Below are the Poisson's ratio, Debye temperature, minimum optical phonon frequency and longitudinal speed of sound for 12 crystals that contain manganese. I computed every value with MACE-MPA-0 in MACE.

\begin{tabular}{lrrrr}
\hline
crystal & Poisson's ratio & elastic Debye temperature (K) & min. optical phonon at Γ (cm⁻¹) & longitudinal speed of sound (km/s) \\
\hline
La4Mn3RuSi4 (Pmm2) & 0.284 & 244.3 & 65 & 3.711 \\
MnAlFeAu (F-43m) & 0.369 & 288.9 & 142 & 4.558 \\
MnFePt6 (P4/mmm) & 0.330 & 307.3 & 79 & 4.518 \\
Mn3Zn2Au (Cmmm) & 0.293 & 313.0 & 88 & 4.269 \\
MnFe2Co (P-6m2) & 0.308 & 420.1 & 87 & 5.329 \\
HfMn2SnO6 (R3) & 0.327 & 457.9 & 103 & 6.293 \\
MnFe2Co3Ni6 (Pmm2) & 0.280 & 492.8 & 109 & 6.025 \\
MnFeCo2 (P4/mmm) & 0.291 & 497.8 & 181 & 6.272 \\
MnCoNi6 (P4/mmm) & 0.280 & 505.4 & 143 & 6.171 \\
MnFe2Ni9 (Cmmm) & 0.287 & 509.3 & 114 & 6.291 \\
VMn2Al (Heusler) & 0.290 & 530.8 & 211 & 6.763 \\
MnCr2B2 (P4/mbm) & 0.214 & 837.1 & 162 & 8.713 \\
\hline
\end{tabular}

On the whole the Debye temperature goes up with the longitudinal speed of sound, with some exceptions. Compare HfMn2SnO6 and MnCoNi6. The longitudinal speed of sound of HfMn2SnO6 is higher (6.293 km/s against 6.171 km/s), and still its Debye temperature is lower (457.9 K against 505.4 K). Of all rows, MnCr2B2 shows the highest Debye temperature, at 837.1 K. The lowest Debye temperature belongs to La4Mn3RuSi4, at 244.3 K. Some of these crystals exist only on paper, and nothing in these calculations tells me whether they can be made.